**Crystals of space group P-62m: maximum zone-centre phonon frequency without LO shift, mean nearest-neighbour distance and transverse speed of sound**

The table below gives the maximum zone-centre phonon frequency without LO shift, mean nearest-neighbour distance and transverse speed of sound of 8 crystals of space group P-62m. All values were obtained from PBEsol calculations carried out in the unnamed plane-wave code.

```
crystal  max. phonon at Γ, no LO shift (cm⁻¹)  mean nearest-neighbour distance (Å)  transverse speed of sound (km/s)
ThCs2F6                                438.02                                 2.47                              1.71
ThRb2F6                                439.45                                 2.43                              1.85
ThK2F6                                 442.41                                 2.40                              2.01
ThNa2F6                                455.43                                 2.27                              2.03
ZrHfSn                                 221.58                                 2.89                              2.40
TiNbGe                                 345.97                                 2.59                              3.38
TaW2N3                                 590.66                                 2.19                              3.55
Mg6SeS5                                403.74                                 2.58                              3.84
```

For the crystals in the table, the mean nearest-neighbour distance and the transverse speed of sound appear to be unrelated. Of the crystals considered, Mg6SeS5 has the highest transverse speed of sound, at 3.84 km/s, whereas ThCs2F6, at 1.71 km/s, has the lowest. In the series ThNa2F6 2.03 km/s, ThK2F6 2.01 km/s, ThRb2F6 1.85 km/s, ThCs2F6 1.71 km/s, in which a single element is replaced by the next one down its group, the transverse speed of sound decreases at each step.